This table contains 15 crystals of two elements. Their density and Poisson's ratio were computed with r2SCAN in the unnamed code.

| crystal | density (g/cm³) | Poisson's ratio |
|---|---|---|
| Si7C (Pmm2) | 2.503 | 0.2077 |
| TiAl3 (I4/mmm) | 3.440 | 0.1721 |
| Li2In (Cmcm) | 3.832 | 0.2161 |
| SiGe (wurtzite) | 3.926 | 0.1981 |
| SiSn (zinc blende) | 4.475 | 0.2287 |
| MgTe (rock salt) | 4.792 | 0.2231 |
| Ge3As4 (P-43m) | 5.268 | 0.2355 |
| Y4Se3 (R-3m) | 5.427 | 0.2715 |
| VO (Pm-3m) | 5.656 | 0.2515 |
| LiIn3 (Cu3Au type) | 6.356 | 0.3575 |
| ZrC (rock salt) | 6.557 | 0.2010 |
| InN (zinc blende) | 6.848 | 0.3273 |
| Co2C (Pnnm) | 8.099 | 0.3149 |
| PtGe2 (Pnnm) | 10.646 | 0.2958 |
| TaN (NiAs type) | 15.278 | 0.2314 |

The density ranges from 2.503 g/cm³ for Si7C to 15.278 g/cm³ for TaN. In most cases, the Poisson's ratio is higher where the density is higher. An exception is formed by TaN and LiIn3: TaN has the higher density (15.278 g/cm³ against 6.356 g/cm³), yet its Poisson's ratio is lower (0.2314 against 0.3575). A further exception is formed by ZrC and SiSn: ZrC has the higher density of the two (6.557 g/cm³ against 4.475 g/cm³), yet its Poisson's ratio is lower than that of SiSn (0.2010 against 0.2287). For the 3 crystals that contain silicon, the mean density amounts to 3.635 g/cm³. For all others it is 6.850 g/cm³.